**The effective hole mass, band gap and volume per atom of crystals of four elements**

For 8 crystals of four elements, we calculated the effective hole mass, band gap and volume per atom with LDA, using VASP, and gathered the results in the table. The mean atomic mass is not a calculated result. It follows directly from each crystal's formula.

| crystal | structure | hole mass (mₑ) | band gap (eV) | mean atomic mass (u) | volume per atom (Å³) |
|---|---|---|---|---|---|
| ZnCu2SiS4 | I-42m | 0.472 | 1.3 | 43.6 | 17.130 |
| LaLuAl2O6 | Imm2 | 0.982 | 4.4 | 46.4 | 10.095 |
| K2SnAs2S6 | P-3 | 1.065 | 1.3 | 49.0 | 24.164 |
| HfGe3Sn4N8 | Pm | 0.503 | 0.9 | 61.5 | 14.112 |
| Al4Cd2Se7S | R3m | 0.556 | 1.5 | 65.5 | 21.672 |
| Ba3NaBiO6 | R-3c | 1.961 | 2.1 | 67.3 | 16.696 |
| ZnCd3TeSe3 | R3m | 0.141 | 0.5 | 95.9 | 27.180 |
| MgCd3Te2Se2 | P3m1 | 0.219 | 0.4 | 96.8 | 29.964 |

Ba3NaBiO6 has the largest effective hole mass in the table, at 1.961 mₑ, and ZnCd3TeSe3 the smallest, at 0.141 mₑ. Here effective hole mass and band gap go hand in hand. Where the effective hole mass is larger, the band gap is usually larger too. The trend does not hold for K2SnAs2S6 and Al4Cd2Se7S. With 1.065 mₑ against 0.556 mₑ, K2SnAs2S6 is the one whose effective hole mass is larger, but its band gap is smaller (1.3 eV against 1.5 eV). On average, the effective hole mass is 0.305 mₑ for the 3 crystals that contain selenium and 0.997 mₑ for the others. LDA typically underestimates band gaps compared with measurements. Not all of these crystals are necessarily real. Calculations of this kind do not show which ones can be made, and a few exist only on paper.